Results for crystals that contain vanadium: density, mean nearest-neighbour distance and density of states near the Fermi level

Calculations with AM05 in SIESTA gave the density, mean nearest-neighbour distance and density of states near the Fermi level of 12 crystals that contain vanadium, which are listed in the table. The mean atomic masses were derived from the formulas alone.

```
crystal,structure,density (g/cm³),mean atomic mass (u),mean nearest-neighbour distance (Å),DOS within 0.2 eV of the Fermi level (states/eV per atom)
V2O5,Cmmm,3.802,26,1.8065,0.18
VZn3,Cu3Au type,7.821,62,2.6471,0.45
VSiGe,Fdd2,6.297,51,2.5086,0.60
Zr2TiVSi4,Pmm2,5.165,49,2.5673,0.52
V4Ge5Sn,I-4,6.346,69,2.4163,0.92
Ti2VCu3,P3m1,7.064,56,2.5911,0.94
NbVC,P3m1,7.025,52,2.0784,0.57
VAlGe,Fdd2,5.844,50,2.5604,0.42
TiVWN3,Imm2,9.650,54,2.0586,0.60
V2Sb2P3Cl3,Pmm2,4.102,54,2.3917,0.69
VCrP8,C2,3.899,35,2.2300,0.30
ZrVW2Si4,Pm,8.936,78,2.5042,0.71
```

- The mean atomic mass mostly rose with the density across the table.
- TiVWN3 and V4Ge5Sn went against this tendency. TiVWN3 had the higher density (9.650 g/cm³ against 6.346 g/cm³), yet its mean atomic mass (54 u) was lower than that of V4Ge5Sn (69 u).
- V4Ge5Sn came out less dense than TiVWN3 while having heavier atoms. Each atom occupied 17.94 Å³ in V4Ge5Sn against 9.31 Å³ in TiVWN3, and with density given by mean atomic mass over volume per atom, that accounted for the result.
- The highest density in the table belonged to TiVWN3 (9.650 g/cm³), the lowest to V2O5 (3.802 g/cm³).